The table lists the mean nearest-neighbour distance and transverse speed of sound of 18 crystals that contain bismuth, calculated with PET-OMat-S in UPET.

\begin{tabular}{lrr}
\hline
crystal & mean nearest-neighbour distance (Å) & transverse speed of sound (km/s) \\
\hline
La2BiSb (R-3m) & 3.2914 & 1.863 \\
Zr4Co4BiSb3 (P-43m) & 2.6430 & 3.029 \\
La4BiSb3 (Pm-3m) & 3.2891 & 1.947 \\
K5Sr2Bi3 (I4/mmm) & 3.6410 & 1.515 \\
Pt2Bi3 (P6\_3/mmc) & 2.8828 & 1.227 \\
CaCuBi (P6\_3mc) & 2.8692 & 2.008 \\
Nb3Bi (Pm-3n) & 2.7780 & 1.907 \\
TiBiO3 (cubic perovskite) & 2.1467 & 2.667 \\
Ni3Sn2BiSb (Cm) & 2.6196 & 1.994 \\
PbBi (rock salt) & 3.2558 & 1.179 \\
Bi3Sb (Pm) & 3.0521 & 1.276 \\
Pt2BiP3 (P2\_1) & 2.3755 & 2.609 \\
Ga4BiSbAsP (Cm) & 2.5042 & 2.270 \\
Al5BiSb4 (R3m) & 2.7037 & 2.457 \\
TbBi (rock salt) & 3.1779 & 1.656 \\
Al4In2BiAs4P (P3m1) & 2.5225 & 2.410 \\
RbBiO3 (cubic perovskite) & 2.3491 & 3.038 \\
TaNbGe2BiSb (Imm2) & 2.7989 & 2.576 \\
\hline
\end{tabular}

Broadly, mean nearest-neighbour distance and transverse speed of sound run opposite, so a larger mean nearest-neighbour distance usually means a lower transverse speed of sound. Compare La2BiSb and Pt2Bi3: the mean nearest-neighbour distance is 3.2914 Å against 2.8828 Å, so larger for La2BiSb, but the transverse speed of sound of La2BiSb, 1.863 km/s, is higher than the 1.227 km/s of Pt2Bi3. With mean nearest-neighbour distance 2.6430 Å for Zr4Co4BiSb3 and 2.6196 Å for Ni3Sn2BiSb, the two are close, yet their transverse speeds of sound differ clearly: 3.029 km/s against 1.994 km/s. At the extremes of transverse speed of sound stand RbBiO3 with 3.038 km/s and PbBi with 1.179 km/s. These calculations do not show whether all of these crystals can be made. Some exist only on paper.